## Computed substitution energy and maximum gap near the Fermi level of selected point defects in crystals that contain tungsten

We calculated the substitution energy and maximum gap near the Fermi level of 7 point defects in crystals that contain tungsten with rev-vdW-DF2, using Quantum ESPRESSO. The results are collected in the table.

| crystal | crystal structure | defect | substitution energy (eV) | max. gap near the Fermi level (eV) |
|---|---|---|---|---|
| WMoTe4 | P-6m2 | Se-doped, cell of 24 atoms | −0.59 | 0.741 |
| WTe2 | P6_3/mmc | Bi-doped, cell of 24 atoms | 1.46 | 0.584 |
| WSeS | P-6m2 | Cl-doped, cell of 24 atoms | 1.55 | 0.583 |
| WMo3Te5Se3 | P3m1 | As-doped, cell of 36 atoms | 0.63 | 0.509 |
| WMoTe2Se2 | P-6m2 | I-doped, cell of 24 atoms | 1.57 | 0.451 |
| W4Te7Se | Pm | Mo-doped, cell of 24 atoms | −0.57 | 0.708 |
| W2Te3S | P3m1 | I-doped, cell of 24 atoms | 1.57 | 0.452 |

Of the crystals in the table, Se-doped WMoTe4 has the largest maximum gap near the Fermi level (0.741 eV) and I-doped WMoTe2Se2 the smallest (0.451 eV). As a rule, the substitution energy is lower where the maximum gap near the Fermi level is larger, though the rule is not strict. Compare Bi-doped WTe2 with As-doped WMo3Te5Se3. The maximum gap near the Fermi level of Bi-doped WTe2 is larger (0.584 eV against 0.509 eV), while its substitution energy is higher (1.46 eV against 0.63 eV), contrary to the tendency. The defects are neutral, and their energies are for atoms exchanged with the pure elements.